### Table: density, band gap and lattice parameter a for crystals of space group P6_3mc that contain selenium

Here are the calculated density, band gap and lattice parameter a for 6 crystals of space group P6_3mc that contain selenium, obtained with vdW-DF-C09 in SIESTA. The mean atomic masses are taken from the formulas and were not calculated.

| crystal | density (g/cm³) | mean atomic mass (u) | band gap (eV) | a (Å) |
|---|---|---|---|---|
| MoSeS | 6.1 | 69.0 | 0.681 | 3.221 |
| TaSeS | 8.1 | 97.3 | 0.000 | 3.372 |
| GaSe | 5.0 | 74.3 | 0.736 | 3.792 |
| Al2TeSe | 3.9 | 65.1 | 0.864 | 3.929 |
| Ga2TeSe | 5.2 | 86.5 | 0.348 | 3.953 |
| SnTeSe | 6.4 | 108.4 | 0.000 | 4.024 |

There is a tendency for the density to be lower in crystals whose band gap is larger. An exception is MoSeS: its band gap is larger than that of Ga2TeSe (0.681 eV against 0.348 eV), yet its density is higher (6.1 g/cm³ against 5.2 g/cm³).